## Lattice parameter b, volume per atom and effective electron mass of crystals of space group Pm that contain sulfur

Below you find the lattice parameter b, volume per atom and effective electron mass of 9 crystals of space group Pm that contain sulfur. None of these values were measured. They were calculated with r2SCAN+rVV10 in VASP.

```
crystal        b (Å)  volume per atom (Å³)  electron mass (mₑ)
Ge4TeSeS2     3.7962                23.627                0.43
WMo3Te3Se3S2  3.3588                21.946                0.69
W4Te3Se4S     3.3747                22.426                0.48
Sn4Te2SeS     4.2257                29.256                0.23
Pb4TeSe2S     4.3726                30.206                0.34
Ge4Se3S       3.7597                23.052                0.26
PtSnSe2S2     3.6985                22.328                0.45
Sn4TeSeS2     4.1030                27.519                0.28
Pb8Te3Se4S    4.4242                30.944                0.16
```

The effective electron mass and the lattice parameter b tend to move in opposite directions. Where the effective electron mass is larger, the lattice parameter b is usually smaller. A few crystals may not follow this. Here is one exception. The effective electron mass of Pb4TeSe2S is 0.34 mₑ, and that of Ge4Se3S is 0.26 mₑ. So Pb4TeSe2S has the larger effective electron mass. But the lattice parameter b of Pb4TeSe2S is larger: 4.3726 Å, compared with 3.7597 Å for Ge4Se3S. Let us start with the effective electron mass. WMo3Te3Se3S2 has the largest effective electron mass in the table, at 0.69 mₑ. Pb8Te3Se4S has the smallest, at 0.16 mₑ.